# Crystals of space group Pmm2 that contain nitrogen: formation energy, lattice parameter a and shear modulus

For 11 crystals of space group Pmm2 that contain nitrogen, the formation energy, lattice parameter a and shear modulus were calculated with PET-MAD-S 1.6 using UPET, and the results are collected in the table below. Note the mean atomic mass column: it comes straight from the formula rather than from the calculations.

```json
[
  {"crystal": "HfTiTa2N4", "formation energy (eV/atom)": -1.6291, "a (Å)": 2.98, "shear modulus (GPa)": 194, "mean atomic mass (u)": 80.5},
  {"crystal": "WMoSiN", "formation energy (eV/atom)": -0.1249, "a (Å)": 2.81, "shear modulus (GPa)": 118, "mean atomic mass (u)": 80.5},
  {"crystal": "WMoN2", "formation energy (eV/atom)": -0.3192, "a (Å)": 2.85, "shear modulus (GPa)": 118, "mean atomic mass (u)": 77.0},
  {"crystal": "HfNb2WN4", "formation energy (eV/atom)": -1.1799, "a (Å)": 2.97, "shear modulus (GPa)": 175, "mean atomic mass (u)": 75.5},
  {"crystal": "ZrHf2TiN4", "formation energy (eV/atom)": -1.9327, "a (Å)": 3.18, "shear modulus (GPa)": 134, "mean atomic mass (u)": 69.0},
  {"crystal": "TaVN2", "formation energy (eV/atom)": -1.3477, "a (Å)": 2.78, "shear modulus (GPa)": 241, "mean atomic mass (u)": 65.0},
  {"crystal": "HfNb3N4", "formation energy (eV/atom)": -1.4999, "a (Å)": 3.00, "shear modulus (GPa)": 181, "mean atomic mass (u)": 64.2},
  {"crystal": "Ga2In2AsN3", "formation energy (eV/atom)": -0.1462, "a (Å)": 3.55, "shear modulus (GPa)": 56, "mean atomic mass (u)": 60.8},
  {"crystal": "TaNb2VN4", "formation energy (eV/atom)": -1.3473, "a (Å)": 2.91, "shear modulus (GPa)": 220, "mean atomic mass (u)": 59.2},
  {"crystal": "Ti3Mo5N8", "formation energy (eV/atom)": -1.0382, "a (Å)": 2.86, "shear modulus (GPa)": 172, "mean atomic mass (u)": 46.0},
  {"crystal": "MgGa2GeN4", "formation energy (eV/atom)": -0.6379, "a (Å)": 3.19, "shear modulus (GPa)": 98, "mean atomic mass (u)": 36.6}
]
```

If the crystals are compared in pairs, the one with the higher shear modulus usually has the lower formation energy. The trend does not hold everywhere. Compare TaNb2VN4 and ZrHf2TiN4, with a shear modulus of 220 GPa and 134 GPa respectively. Although TaNb2VN4 has the higher shear modulus, its formation energy of -1.3473 eV/atom is higher than the -1.9327 eV/atom found for ZrHf2TiN4.

The 3 crystals that contain tantalum have a mean shear modulus of 218 GPa, compared with 132 GPa for the others. TaVN2 has the highest shear modulus in the table, at 241 GPa, whereas the lowest shear modulus belongs to Ga2In2AsN3, at 56 GPa.